The table gives band gap, ionisation energy and electron affinity of 11 films with (100) faces. These are calculated values, obtained with PBEsol in SIESTA. The input structures had already been relaxed using PBE.

| crystal | crystal structure | film | band gap (eV) | ionisation energy (eV) | electron affinity (eV) |
|---|---|---|---|---|---|
| CdPb2As2(100) | Cmc2_1 | 4.5 Å | 0.8 | 3.79 | 3.0 |
| Ga2O3(100) | C2/m | 18.2 Å | 1.8 | 7.07 | 5.2 |
| Zn4CdSe5(100) | I-4m2 | 6.2 Å | 1.8 | 5.70 | 3.9 |
| MgNb2O6(100) | P-42_1m | 7.1 Å | 2.8 | 7.56 | 4.8 |
| La4Se3N2(100) | Pnnm | 10.8 Å | 0.8 | 4.25 | 3.5 |
| ZrGeO4(100) | I-4m2 | 3.9 Å | 3.0 | 7.66 | 4.6 |
| GeSn(100) | Pmm2 | 11.0 Å, H-capped | 0.3 | 4.33 | 4.0 |
| MgBe2Pb2S5(100) | C2/m | 12.9 Å | 0.8 | 5.42 | 4.6 |
| ZnSnO3(100) | C2/m | 19.0 Å | 0.4 | 6.10 | 5.7 |
| SiGeO4(100) | P-42_1m | 6.5 Å | 2.7 | 8.31 | 5.6 |
| AlIn2As2N(100) | Imm2 | 3.8 Å | 0.7 | 4.92 | 4.2 |

ZrGeO4(100) has the largest band gap in the table, at 3.0 eV. GeSn(100) has the smallest, at 0.3 eV. In most cases, a higher ionisation energy goes with a larger band gap. Compare ZnSnO3(100) and CdPb2As2(100). Ionisation energy: 6.10 eV and 3.79 eV. Band gap: 0.4 eV and 0.8 eV. So ZnSnO3(100) has the higher ionisation energy but the smaller band gap. Compare also AlIn2As2N(100) with La4Se3N2(100). The ionisation energy is higher for AlIn2As2N(100) (4.92 eV) than for La4Se3N2(100) (4.25 eV). The band gap does not follow. It is smaller for AlIn2As2N(100) (0.7 eV) than for La4Se3N2(100) (0.8 eV). Grouped by whether they contain oxygen: mean band gap is 2.1 eV for the 5 that do and 0.9 eV for those that do not.